The table covers 9 crystals of space group I4/mmm that contain zinc. Their formation energy, mean nearest-neighbour distance and density were obtained from calculations with PBE in VASP 6.6.1.

| crystal | formation energy (eV/atom) | mean nearest-neighbour distance (Å) | density (g/cm³) |
|---|---|---|---|
| ZnN2 | 1.047 | 1.383 | 2.4 |
| ZnIr2C2 | 0.648 | 2.202 | 13.0 |
| Mg2Zn | -0.050 | 2.868 | 3.2 |
| Ti2Zn | -0.156 | 2.774 | 5.5 |
| ZnCd4O5 | -1.035 | 2.263 | 7.6 |
| Mg3Zn2O5 | -2.154 | 2.124 | 4.8 |
| Mg5Zn2O7 | -2.321 | 2.125 | 4.4 |
| Mg4ZnO5 | -2.444 | 2.121 | 4.1 |
| Ca4ZnO5 | -2.598 | 2.274 | 3.8 |

The density ranges from 2.4 g/cm³ for ZnN2 to 13.0 g/cm³ for ZnIr2C2. The mean nearest-neighbour distance does not follow the density in any clear way.